The values of density and mean nearest-neighbour distance below were calculated, not measured. They cover 13 crystals that contain iridium and were obtained with r2SCAN in GPAW 26.7.0.

```json
[
  {"crystal": "GaIr", "structure": "CsCl type", "density (g/cm³)": 15.64, "mean nearest-neighbour distance (Å)": 2.62},
  {"crystal": "ZrIr2MoSi2", "structure": "Pmn2_1", "density (g/cm³)": 11.56, "mean nearest-neighbour distance (Å)": 2.50},
  {"crystal": "MnGa4Ir3", "structure": "Im-3m", "density (g/cm³)": 13.55, "mean nearest-neighbour distance (Å)": 2.63},
  {"crystal": "CuIr", "structure": "P4/mmm", "density (g/cm³)": 16.16, "mean nearest-neighbour distance (Å)": 2.64},
  {"crystal": "RhIr", "structure": "P4/mmm", "density (g/cm³)": 17.41, "mean nearest-neighbour distance (Å)": 2.71},
  {"crystal": "BaIr2B2", "structure": "I4/mmm", "density (g/cm³)": 10.15, "mean nearest-neighbour distance (Å)": 2.39},
  {"crystal": "Ir7W", "structure": "Fm-3m", "density (g/cm³)": 22.09, "mean nearest-neighbour distance (Å)": 2.73},
  {"crystal": "IrBi2", "structure": "P2_1/c", "density (g/cm³)": 13.50, "mean nearest-neighbour distance (Å)": 2.72},
  {"crystal": "Al3Cu2Ir", "structure": "Fmm2", "density (g/cm³)": 8.04, "mean nearest-neighbour distance (Å)": 2.42},
  {"crystal": "TaCoIrRu", "structure": "Pmmm", "density (g/cm³)": 16.02, "mean nearest-neighbour distance (Å)": 2.68},
  {"crystal": "Ga4CoIr3", "structure": "Im-3m", "density (g/cm³)": 14.03, "mean nearest-neighbour distance (Å)": 2.60},
  {"crystal": "IrWO6", "structure": "P4/mmm", "density (g/cm³)": 7.37, "mean nearest-neighbour distance (Å)": 1.88},
  {"crystal": "IrSi", "structure": "Pnma", "density (g/cm³)": 12.91, "mean nearest-neighbour distance (Å)": 2.41}
]
```

Of all entries, Ir7W has the largest mean nearest-neighbour distance (2.73 Å). IrWO6 has the smallest (1.88 Å). Sorting by the density roughly sorts the crystals by the mean nearest-neighbour distance as well, in the same direction. GaIr and IrBi2 go against the tendency. The density is higher for GaIr, at 15.64 g/cm³ against 13.50 g/cm³. Its mean nearest-neighbour distance is still smaller, at 2.62 Å against 2.72 Å.